This table collects calculated lattice parameter c and band gap for 6 crystals of space group C2/m that contain tin, obtained with PBE+D3 as implemented in CP2K.

| crystal | c (Å) | band gap (eV) |
|---|---|---|
| CdSnO3 | 6.84 | 0.4 |
| ZnSnO3 | 6.84 | 1.2 |
| Sn6C5 | 6.02 | 0.0 |
| Ge2Sn | 6.08 | 0.0 |
| GeSnF8 | 8.04 | 3.0 |
| CdCu2SnO4 | 5.97 | 0.0 |

There is a tendency for the lattice parameter c to be larger where the band gap is larger. For band gaps, PBE+D3 usually gives values smaller than those found in measurements.